**Elastic constant C44, shear modulus and elastic constant C12 of crystals that contain tellurium**

The table lists elastic constant C44, shear modulus and elastic constant C12 for 19 crystals that contain tellurium. All values were calculated at the PET-OMat-S level with UPET.

```
crystal             C44 (GPa)  shear modulus (GPa)  C12 (GPa)
NiCuTe2 (R-3m)           37.8                25.08      61.43
Zn5Te4S (R3m)            19.0                21.40      31.26
CaMn3Te4 (P-3m1)         22.2                20.51      28.06
PdTe2 (Pa-3)             16.8                18.84      50.38
InCuTe2 (R-3m)           29.1                18.79      49.08
ZnTe (zinc blende)       26.3                18.65      33.51
Zn2CdTe3 (P6_3mc)        16.0                17.97      29.59
Al2TeS2 (I4_1md)         17.4                17.16       6.96
LaSmSb2Te2 (P4mm)         4.0                15.69      48.24
ZnCd3Te4 (P3m1)          12.7                14.50      28.68
CrPtTe2 (P-3m1)          10.0                14.21      70.35
ZnCd7Te4S4 (R3m)         12.4                13.91      31.29
TlBiTe2 (R-3m)           18.6                13.77      14.08
CoAg2SiTe4 (I-4)         17.9                13.04      38.65
Cu6Te2SeS3 (P3m1)        11.2                11.19      63.89
ZnHg2Te2S (P3m1)         13.8                11.08      32.78
VAgTe2 (R-3m)             9.5                 8.19      36.90
CdNiTeSe (R3m)            7.8                 7.99      42.52
HgPbTeSe (P3m1)           1.6                 3.02      25.39
```

The elastic constant C12 ranges from 6.96 GPa for Al2TeS2 to 70.35 GPa for CrPtTe2. Sorting by elastic constant C44 does not bring any clear order into the elastic constant C12. The 3 crystals that contain copper have a mean elastic constant C12 of 58.13 GPa. The others average 34.29 GPa.

Not every crystal here is known to be makeable. Calculations like these cannot settle that. Some exist only on paper.